# Computed Debye temperature and lattice parameter a for crystals of space group P3m1 that contain nitrogen

Table 1 lists the Debye temperature and lattice parameter a of 8 crystals of space group P3m1 that contain nitrogen. I calculated all values with PET-MAD-S 1.6 in UPET.

| crystal | elastic Debye temperature (K) | a (Å) |
|---|---|---|
| In3AsPN | 274.9 | 3.9988 |
| Ga3AsPN | 394.4 | 3.6949 |
| TiWN | 411.3 | 2.9440 |
| Al3AsPN | 487.4 | 3.6643 |
| Al3Ga3PN5 | 629.6 | 3.2213 |
| NbVCN | 754.5 | 2.9280 |
| B3AsPN | 764.2 | 3.0942 |
| InB3N4 | 853.9 | 2.7638 |

At 3.9988 Å, the lattice parameter a of In3AsPN is the largest in the table. The smallest lattice parameter a, 2.7638 Å, belongs to InB3N4. On the whole, the lattice parameter a falls as the Debye temperature rises: where the Debye temperature is higher, the lattice parameter a is mostly smaller. I find a departure from this tendency in Al3Ga3PN5 and TiWN. The Debye temperature is 629.6 K for Al3Ga3PN5 and 411.3 K for TiWN, so it is higher for Al3Ga3PN5, yet the lattice parameter a of Al3Ga3PN5, 3.2213 Å, is larger than the 2.9440 Å of TiWN.